Longitudinal speed of sound and net spin moment per atom of crystals of two elements: calculated values

Using the unnamed code at the PBE level, the longitudinal speed of sound and net spin moment per atom were worked out for 11 crystals of two elements, as the table shows. No calculation was needed for the mean atomic mass, which followed from each formula.

| crystal | structure | longitudinal speed of sound (km/s) | mean atomic mass (u) | net moment per atom (μB) |
|---|---|---|---|---|
| FeO | R-3m | 6.352 | 35.92 | 0.000 |
| NiF2 | rutile | 5.902 | 32.23 | 0.000 |
| FeIr3 | Cu3Au type | 5.143 | 158.13 | 0.788 |
| FeF2 | rutile | 5.760 | 31.28 | 0.000 |
| Co2Au | I4/mmm | 4.344 | 104.95 | 1.150 |
| CoAu3 | Cu3Au type | 3.139 | 162.46 | 0.458 |
| Mn4P | Pm-3m | 4.806 | 50.15 | 2.590 |
| MnF2 | rutile | 5.614 | 30.98 | 0.000 |
| Ti3Ag | Cu3Au type | 4.793 | 62.87 | 0.160 |
| MnSi2 | I4/mmm | 8.254 | 37.04 | 0.310 |
| CaEu | WC type | 2.625 | 96.02 | 3.761 |

The highest longitudinal speed of sound belonged to MnSi2 (8.254 km/s), the lowest to CaEu (2.625 km/s). Where the net spin moment per atom was larger, the longitudinal speed of sound was usually lower.

A counterexample came from MnSi2 and MnF2: with 0.310 μB the net spin moment per atom of MnSi2 was larger than the 0.000 μB of MnF2, but its longitudinal speed of sound of 8.254 km/s was higher than 5.614 km/s. The mean longitudinal speed of sound was 6.225 km/s for the 3 crystals that contain manganese and 4.757 km/s for the remainder.